Results for films that contain gallium: electron affinity and surface energy

Each of the 9 films that contain gallium in the table was calculated with PBE in SIESTA 5.4.2, and the rows give the resulting electron affinity and surface energy.

```
crystal	crystal structure	film	electron affinity (eV)	surface energy (J/m²)
GaInSe3(11-20)	R3c	6.8 Å	4.97	0.17
AlGa2SbAs2(100)	I-4m2	6.3 Å	4.59	0.61
Ga2BiSb(110)	I-42d	6.7 Å	4.17	0.42
GaIn4As5(100)	Imm2	8.6 Å	3.93	0.47
GaAlP2(11-20)	P3m1	7.8 Å	3.80	0.76
GaP(11-20)	wurtzite	9.7 Å	3.75	0.67
CaAl2GaAs(11-20)	P3m1	8.5 Å	3.34	0.67
BaGa2As2(010)	P2_1/c	10.1 Å	3.27	0.77
Al5GaN6(10-10)	P31m	14.1 Å	2.84	2.39
```

The electron affinity spans from 2.84 eV for Al5GaN6(10-10) to 4.97 eV for GaInSe3(11-20). In most pairs of crystals, the one with the larger electron affinity has the lower surface energy. GaAlP2(11-20) and CaAl2GaAs(11-20) go against this tendency: GaAlP2(11-20) has the larger electron affinity (3.80 eV against 3.34 eV), yet its surface energy is higher, 0.76 J/m² against 0.67 J/m².